Results for crystals that contain molybdenum: formation energy and elastic constant C44

Below are 16 crystals that contain molybdenum with their formation energy and elastic constant C44. All values come from PET-OMat-S calculations run in UPET.

\begin{tabular}{lrr}
\hline
crystal & formation energy (eV/atom) & C44 (GPa) \\
\hline
VMoN2 (P312) & -0.80 & 265.73 \\
HfMoN2 (P-3m1) & -0.89 & 191.69 \\
Zr3Mo2N5 (R-3m) & -1.17 & 178.77 \\
TiMoSi2 (P-6m2) & -0.37 & 145.65 \\
MoB2 (P6/mmm) & -0.30 & 144.11 \\
TaMo5N6 (P-6m2) & -0.52 & 119.18 \\
CrAlMoC (P6\_3mc) & -0.20 & 115.88 \\
Cr3Ga2Mo3 (R32) & -0.02 & 105.84 \\
NbRuMo2 (Heusler) & 0.10 & 87.69 \\
AlMo3 (Fm-3m) & 0.01 & 87.14 \\
TiNiWMo (F-43m) & -0.05 & 86.86 \\
IrMoSi (half-Heusler) & -0.27 & 80.57 \\
TaNb3Mo2C3 (P3m1) & -0.41 & 78.11 \\
TiCuMo (P4/nmm) & -0.17 & 74.07 \\
TiCu4Mo (F-43m) & 0.13 & 49.05 \\
Ta2InMo (Heusler) & 0.25 & 31.83 \\
\hline
\end{tabular}

The highest formation energy in the table belongs to Ta2InMo (0.25 eV/atom), the lowest to Zr3Mo2N5 (-1.17 eV/atom). The elastic constant C44 and the formation energy tend to move in opposite directions: where the elastic constant C44 is higher, the formation energy is usually lower. Compare Cr3Ga2Mo3 and TaNb3Mo2C3: the elastic constant C44 of Cr3Ga2Mo3 is higher (105.84 GPa against 78.11 GPa), while its formation energy of -0.02 eV/atom is higher than the -0.41 eV/atom of TaNb3Mo2C3. Among the 4 crystals that contain nitrogen, the formation energy averages -0.84 eV/atom. The other crystals average -0.11 eV/atom. A calculated structure is not proof that a crystal can be made. Several of the crystals here are known only from calculations.